Formation energy, elastic constant C13 and elastic constant C33 for a set of crystals that contain antimony

Below are 11 crystals that contain antimony. Their formation energy, elastic constant C13 and elastic constant C33 come from PET-OMat-S calculations run in UPET.

| crystal | structure | formation energy (eV/atom) | C13 (GPa) | C33 (GPa) |
|---|---|---|---|---|
| GaAg3Pd3Sb | R3m | -0.14 | 74 | 163.20 |
| Au3Sn2Sb4 | P-3m1 | -0.02 | 69 | 87.45 |
| Y2AgAuSb4 | P-4m2 | -0.64 | 48 | 91.38 |
| In2AuSb3 | P-3m1 | -0.02 | 45 | 57.44 |
| La2AgAuSb4 | P-4m2 | -0.76 | 43 | 76.74 |
| B5Sb3As2 | R3m | 0.28 | 37 | 251.58 |
| Al5GaSb3As3 | P3m1 | -0.26 | 28 | 113.07 |
| Bi2SbCl | R-3m | -0.13 | 28 | 52.93 |
| MnAlSbS | R3m | -0.31 | 26 | 81.82 |
| Al4InSb5 | R3m | -0.13 | 23 | 91.33 |
| AlGa3Sb2As2 | P3m1 | -0.21 | 21 | 113.09 |

There is no clear connection here between the formation energy and the elastic constant C13.